**Effective hole mass and band gap of crystals that contain tellurium**

These 8 crystals that contain tellurium are listed with their effective hole mass and band gap, which we calculated with LDA in GPAW. The atoms sit where a prior PBE relaxation put them. The mean atomic mass is not a calculated result. It follows directly from the formula.

| crystal | mean atomic mass (u) | hole mass (mₑ) | band gap (eV) |
|---|---|---|---|
| Li2GeTeO6 (R3) | 31 | 2.1 | 1.67 |
| Hf4Te3SO20 (Pm) | 52 | 1.8 | 1.47 |
| HfTeO4 (Cmmm) | 62 | 2.9 | 1.35 |
| Zn2TeS (P-4m2) | 73 | 0.2 | 0.69 |
| MgZn2CdTe3Se (Pm) | 91 | 0.5 | 0.68 |
| Cu3TeS3Cl (R3m) | 56 | 0.9 | 0.51 |
| GaInHgTe4 (I-4) | 128 | 0.1 | 0.46 |
| CdTe (wurtzite) | 120 | 0.1 | 0.36 |

For the 3 crystals that contain oxygen, the mean effective hole mass comes to 2.3 mₑ. The others average 0.4 mₑ. Crystals with a larger effective hole mass tend to have a lower mean atomic mass, though not in every case. Take HfTeO4 and Hf4Te3SO20: the effective hole mass is larger for HfTeO4 (2.9 mₑ against 1.8 mₑ), but the mean atomic mass is higher (62 u against 52 u).

Band gaps from LDA are usually smaller than measured ones.